Calculated data: minimum direct gaps of 13 crystals of three elements. Method: LDA. Program: VASP. Relaxation of the structures was done earlier, with PBE. The column for mean atomic mass is not computed. It is taken from the chemical formula.

| crystal | minimum direct gap (eV) | mean atomic mass (u) |
|---|---|---|
| W3MoO12 (P4) | 0.4 | 52.47 |
| MgGeO3 (C2/c) | 2.4 | 28.99 |
| ScAlN2 (P3m1) | 3.1 | 24.99 |
| SiGeO4 (C222_1) | 3.9 | 27.45 |
| K2PdCl6 (Fm-3m) | 1.0 | 44.15 |
| Hf3TiO8 (P-4m2) | 2.2 | 59.28 |
| ScGaO3 (R32) | 3.6 | 32.54 |
| Ge2TeS (Cm) | 0.7 | 76.23 |
| Zr3TiO8 (Amm2) | 2.8 | 37.46 |
| Cu3AgBr4 (P-43m) | 0.2 | 77.27 |
| Pb6SeS5 (P-3m1) | 0.3 | 123.54 |
| CsPbBr3 (Amm2) | 1.7 | 115.96 |
| ZrGeO4 (I4_1/a) | 3.7 | 37.98 |

There is a tendency here. Crystals with a higher mean atomic mass usually have a smaller minimum direct gap. CsPbBr3 goes against this: its mean atomic mass is higher than that of W3MoO12 (115.96 u against 52.47 u), yet its minimum direct gap is larger (1.7 eV against 0.4 eV). SiGeO4 has the largest minimum direct gap in the table, 3.9 eV. Cu3AgBr4 has the smallest minimum direct gap, 0.2 eV.